Volume per atom and density of crystals that contain yttrium

So what we're looking at is volume per atom and density for 9 crystals that contain yttrium, all calculated with PET-OMat-S in UPET.

```
crystal,volume per atom (Å³),density (g/cm³)
YCo2 (cubic Laves),15.23,7.5
Na3YCl6 (P2_1/c),26.16,2.4
YB2 (P6/mmm),12.09,5.1
YAl2BN4 (Pm),12.32,3.5
Y3Ga8 (Immm),20.41,6.1
Y2MgGe2 (P4/mbm),22.49,5.1
BaY2PdO5 (Immm),14.95,6.2
Y6ScGaN8 (C2/m),13.76,5.7
YAgPb (P-62m),25.05,8.9
```

Among these crystals, YAgPb has the highest density, 8.9 g/cm³, while Na3YCl6 has the lowest, 2.4 g/cm³. If you try to match density against volume per atom, nothing systematic comes out here. The density in g/cm³ is 1.6605 times the mean atomic mass in u, divided by the volume per atom in Å³.